# Crystals of two elements: calculated band gaps

For 11 crystals of two elements, the band gaps were calculated with TASK using VASP 6.6.1, and the results are collected in the table. Before these calculations, the structures were relaxed with HSE06. The column for mean atomic mass was filled in from the formulas, not from the calculations.

```
crystal    structure  band gap (eV)  mean atomic mass (u)
PbTe       NiAs type           0.99                 167.4
HgTe          P3_221           1.41                 164.1
HfSe2         Pca2_1           1.63                 112.1
InP         wurtzite           1.84                  72.9
CdTe     zinc blende           1.90                 120.0
SnS2           Fd-3m           2.13                  60.9
ZnO        rock salt           2.39                  40.7
InI             Cmcm           2.62                 120.9
SiC           P6_3mc           2.95                  20.0
Nb2O5           C2/m           3.30                  38.0
ZnS           P6_3mc           3.79                  48.7
```

- Crystals with a larger band gap mostly had a lower mean atomic mass.
- The tendency did not hold for InI and InP. Although the band gap of InI was larger (2.62 eV, compared with 1.84 eV), its mean atomic mass came out higher (120.9 u, compared with 72.9 u).
- A mean band gap of 1.43 eV was found for the 3 crystals that contain tellurium, and one of 2.58 eV for all others.
- The largest band gap in the table was found for ZnS (3.79 eV), the smallest band gap for PbTe (0.99 eV).